**A table of band gaps for crystals that contain selenium**

The table below lists the band gaps of 12 crystals that contain selenium, calculated with GLLB-SC in GPAW 26.7.0. Before these calculations, the structures had been relaxed with a different method, r2SCAN+rVV10. Mean atomic masses were taken from the formulas, not from the calculations.

| crystal | structure | band gap (eV) | mean atomic mass (u) |
|---|---|---|---|
| Sn3Sb6Te7Se5 | P1 | 0.5 | 113 |
| Bi3SbTe5Se | Cm | 0.7 | 147 |
| Mo4Te5Se3 | Cm | 1.0 | 105 |
| Sn2TeSe | P2_1/m | 1.0 | 111 |
| W2Te2SeS | P3m1 | 1.1 | 122 |
| ScGe2SbSe5 | P3m1 | 1.1 | 79 |
| SnSe | Pnma | 1.3 | 99 |
| WMo3Se8 | Pmm2 | 1.4 | 92 |
| Ge7SnSe8 | Cm | 1.5 | 79 |
| WSe2 | P6_3/mmc | 1.6 | 114 |
| Se2C | rutile | 3.3 | 57 |
| Se2C | Pa-3 | 3.6 | 57 |

There is a clear tendency in the table. Crystals whose band gap is larger usually have a mean atomic mass that is lower. An exception is WSe2: its band gap is larger than that of ScGe2SbSe5 (1.6 eV against 1.1 eV), yet its mean atomic mass is higher (114 u against 79 u).

Take the 5 crystals that contain tellurium. Their mean band gap is 0.9 eV, against 2.0 eV for the others. Start with the extremes: the band gap is largest for Se2C (Pa-3), at 3.6 eV, and smallest for Sn3Sb6Te7Se5, at 0.5 eV.